Crystals of space group Fmmm: mean nearest-neighbour distance and maximum atomic spin moment

I ran 13 crystals of space group Fmmm through Quantum ESPRESSO 7.5 at the PBEsol level. The table gives their mean nearest-neighbour distance and maximum atomic spin moment.

| crystal | mean nearest-neighbour distance (Å) | max. spin moment of an atom (μB) |
|---|---|---|
| V2FeCo5N2 | 1.990 | 1.552 |
| CoNiB | 2.098 | 0.679 |
| FeCoB | 2.108 | 1.849 |
| CoRu2 | 2.515 | 1.746 |
| MnFe2Co2 | 2.415 | 2.470 |
| TiTaN2O | 2.011 | 0.586 |
| Fe2Co | 2.416 | 2.522 |
| CrFe2 | 2.410 | 2.065 |
| Fe4Co | 2.419 | 2.461 |
| MnFe2 | 2.397 | 2.153 |
| Mn2Co | 2.370 | 1.643 |
| Mn2Cr | 2.398 | 0.811 |
| Fe3Co2 | 2.415 | 2.484 |

If you sort by mean nearest-neighbour distance, the maximum atomic spin moment mostly rises along with it. A larger mean nearest-neighbour distance tends to mean a larger maximum atomic spin moment. CoRu2 and MnFe2Co2 go against this. CoRu2 has the larger mean nearest-neighbour distance of the two (2.515 Å against 2.415 Å), but its maximum atomic spin moment is smaller: 1.746 μB against 2.470 μB. Fe2Co and Mn2Cr have nearly the same mean nearest-neighbour distance, 2.416 Å and 2.398 Å. Their maximum atomic spin moments differ clearly: 2.522 μB against 0.811 μB. I split the table. The 8 crystals that contain iron average 2.195 μB in maximum atomic spin moment. The remaining ones average 1.093 μB.